### Band gaps for a set of crystals of three elements

We calculated the band gaps of 9 crystals of three elements with HSE06@PBE, using GPAW 26.7.0. The results are collected in the table. Structural relaxation was done beforehand, with PBE+D3(BJ). The mean atomic mass column needs no calculation, since it follows from the formula alone.

```json
[
  {"crystal": "CdSnS2 (R3m)", "band gap (eV)": 0.5, "mean atomic mass (u)": 73.8},
  {"crystal": "GeSn3Se8 (P2/m)", "band gap (eV)": 0.6, "mean atomic mass (u)": 88.4},
  {"crystal": "Bi2IBr (Cm)", "band gap (eV)": 0.8, "mean atomic mass (u)": 156.2},
  {"crystal": "GaIn5Se6 (Cm)", "band gap (eV)": 0.9, "mean atomic mass (u)": 93.1},
  {"crystal": "MgSn5O6 (Pm)", "band gap (eV)": 1.1, "mean atomic mass (u)": 59.5},
  {"crystal": "Mo4Se5S3 (Pm)", "band gap (eV)": 1.2, "mean atomic mass (u)": 72.9},
  {"crystal": "SiAsCl (Ima2)", "band gap (eV)": 1.7, "mean atomic mass (u)": 46.2},
  {"crystal": "SiPbCl6 (P312)", "band gap (eV)": 4.5, "mean atomic mass (u)": 56.0},
  {"crystal": "HfCl2F2 (Cmmm)", "band gap (eV)": 4.9, "mean atomic mass (u)": 57.5}
]
```

Crystals with a larger band gap mostly have a lower mean atomic mass. Compare Bi2IBr with CdSnS2. The band gap of Bi2IBr is larger (0.8 eV against 0.5 eV), while its mean atomic mass is higher (156.2 u against 73.8 u), contrary to the tendency. The largest band gap in the table belongs to HfCl2F2, at 4.9 eV. The smallest belongs to CdSnS2, at 0.5 eV.